The table below lists work function and density of states near the Fermi level for 10 films that contain nickel, all calculated with PBE in CP2K. The structures used here were relaxed with PBEsol first.

| crystal | crystal structure | film | work function (eV) | DOS within 0.2 eV of the Fermi level (states/eV per atom) |
|---|---|---|---|---|
| NiB(001) | Cmcm | 5.9 Å | 5.112 | 0.32 |
| MgNi2P(100) | Pnma | 16.0 Å | 3.525 | 0.40 |
| NiPdSi2(001) | P2_1 | 13.9 Å | 4.668 | 0.41 |
| LuNi2B2C(100) | I4/mmm | 6.9 Å | 4.167 | 0.50 |
| AlNi(11-20) | R-3m | 8.1 Å | 4.170 | 0.60 |
| Al2Fe3Ni5(101) | – | 10 Å, Al at the surface | 4.567 | 0.64 |
| Ni2BiAs(11-20) | P-6m2 | 5.7 Å | 4.500 | 0.76 |
| La2InNi2(100) | P4/mbm | 11.3 Å | 2.618 | 0.77 |
| Ti3TaAl6Ni2(100) | P2/m | 13.5 Å | 4.669 | 0.77 |
| CoNiSbAs(11-20) | P3m1 | 7.4 Å | 4.665 | 0.79 |

Sorting by work function leaves the density of states near the Fermi level column without any clear trend.